# Computed formation energy, volume per atom and net spin moment per atom for a set of crystals of space group Cmcm

This section turns to 12 crystals of space group Cmcm, whose formation energy, volume per atom and net spin moment per atom were computed with PBE+U as implemented in VASP and are listed in the table that follows. Whereas the other quantities were calculated, the mean atomic mass is obtained directly from the formula of each crystal.

| crystal | formation energy (eV/atom) | mean atomic mass (u) | volume per atom (Å³) | net moment per atom (μB) |
|---|---|---|---|---|
| Rb2VF5 | -3.12 | 39.61 | 19.4 | 0.25 |
| Ba4VAuO6 | -2.48 | 74.44 | 19.7 | 0.17 |
| Sr3NiRu2O9 | -2.21 | 44.51 | 12.7 | 0.40 |
| Ca3NiRu2O9 | -2.17 | 35.00 | 12.0 | 0.00 |
| KVFeO4 | -2.12 | 29.98 | 14.4 | 0.00 |
| Ni2BiPO6 | -1.93 | 45.33 | 12.4 | 0.00 |
| NiHg3F8 | -1.84 | 67.70 | 15.8 | 0.00 |
| K3CrNiO4 | -1.54 | 32.44 | 17.4 | 0.33 |
| Gd3Al2Pt4Ge2 | -0.88 | 131.94 | 20.4 | 1.97 |
| Cs2GdAu7 | -0.30 | 180.19 | 28.5 | 0.72 |
| GdW2SiB | -0.24 | 112.77 | 17.2 | 0.00 |
| Eu3GaCo3 | -0.02 | 100.34 | 21.9 | 2.74 |

For the 6 crystals that contain oxygen, the net spin moment per atom averages 0.15 μB, whereas for the remaining crystals it averages 0.95 μB. As a rough tendency, rather than a strict rule, the volume per atom is larger for those crystals whose net spin moment per atom is larger. Sr3NiRu2O9 runs against this tendency: its net spin moment per atom of 0.40 μB is larger than that of Ba4VAuO6 (0.17 μB), yet its volume per atom, 12.7 Å³, is smaller than the 19.7 Å³ found for Ba4VAuO6.